## Worked example: mean nearest-neighbour distance and surface energy of films with (100) faces that contain oxygen

Here we look at 8 films with (100) faces that contain oxygen. Their mean nearest-neighbour distance and surface energy were calculated with MACE-MPA-0, using MACE 0.3.16, and are collected in the table.

```
crystal       crystal structure    film  mean nearest-neighbour distance (Å)  surface energy (J/m²)
Na2HgO2(100)             I4/mmm   3.5 Å                                2.080                   0.34
SnSiO4(100)                P2_1   4.6 Å                                1.701                   0.36
Ga2O3(100)                 C2/m   6.0 Å                                1.885                   0.39
ZnSnO3(100)                C2/m  19.0 Å                                1.986                   0.67
Ta2ZnO6(100)           P4_2/mnm   4.7 Å                                1.888                   0.79
ScInO3(100)                C2/m  23.0 Å                                2.078                   0.88
GdScO3(100)                Pnma   5.8 Å                                2.061                   1.21
IrO2(100)              P4_2/mnm   9.1 Å                                1.968                   1.73
```

Comparing the surface energy and the mean nearest-neighbour distance column, we find no clear trend between them.